Computed ionisation energy, electron affinity and minimum direct gap across films with (110) faces

This table contains 10 films with (110) faces and their ionisation energy, electron affinity and minimum direct gap, each calculated with PBE0@PBE in GPAW. Structural relaxation preceded these calculations and was carried out with PBEsol.

```
crystal        crystal structure                     film  ionisation energy (eV)  electron affinity (eV)  minimum direct gap (eV)
BAs(110)             zinc blende                    6.8 Å                    5.98                    4.13                     3.10
BaPbTe2(110)                   –  10 Å, Pb at the surface                    6.00                    4.06                     2.00
Zn2SeO(110)                    –    8 Å, O at the surface                    6.53                    4.32                     2.21
Na2BrCl(110)              P4/mmm                    5.8 Å                    8.03                    1.35                     6.68
Pb3Te2Se(110)             I4/mmm                    9.5 Å                    4.99                    3.27                     1.72
Pb2SeS(110)                 P2/m                   11.0 Å                    5.51                    3.64                     1.87
Ba2AgSb(110)             Heusler                   11.6 Å                    3.18                    2.17                     1.26
RbBr(110)              rock salt                   14.5 Å                    6.79                    1.09                     5.70
ZnCdTe2(110)               I-42d                    6.7 Å                    6.08                    3.08                     3.11
BaS(110)               rock salt                    9.1 Å                    4.96                    1.11                     3.94
```

As a rule, though with exceptions, the crystals with a larger minimum direct gap also have a higher ionisation energy. The tendency does not hold for BaS(110) and BaPbTe2(110). Although BaS(110) has the larger minimum direct gap, 3.94 eV compared with 2.00 eV, its ionisation energy of 4.96 eV is lower than the 6.00 eV of BaPbTe2(110). Of the crystals listed, Na2BrCl(110) has the highest ionisation energy (8.03 eV) and Ba2AgSb(110) the lowest ionisation energy (3.18 eV). The mean ionisation energy is 4.71 eV among the 3 crystals that contain barium and 6.27 eV among the others.